**Values of formation energies for crystals that contain iridium**

Below are 12 crystals that contain iridium. Their formation energies come from calculations with PBE, run in GPAW 26.7.0. Unlike the other columns, the mean atomic mass was not computed. It is simply read off from the formula.

```
crystal      structure  formation energy (eV/atom)  mean atomic mass (u)
IrH3              R-3c                      0.1624                 48.81
CuAg2Ir3          P3m1                      0.2092                142.66
Ir4Si3Ge            R3                     −0.4384                115.72
Mn6AuIr          P-6m2                      0.0013                 89.85
Sc4AlInIr2        Pmmm                     −0.7207                 88.26
Ni3IrSi4            R3                     −0.4469                 60.08
NiIr2RuSi8          Cm                     −0.3976                 64.07
Ti3Ir3Si2Ge      P-62m                     −0.8447                 94.34
CoIr            P4/nmm                      0.0526                125.58
PtIrO4         P-42_1m                     −0.6068                 75.22
CoNiIr2Si4          Pm                     −0.5807                 76.80
LaIrSi3           I4mm                     −0.8393                 83.08
```

The mean atomic mass and the formation energy show no clear relation in this table. A useful pair is Mn6AuIr and Sc4AlInIr2. Their mean atomic mass is almost equal (89.85 u and 88.26 u), but the formation energy is 0.0013 eV/atom for Mn6AuIr and −0.7207 eV/atom for Sc4AlInIr2.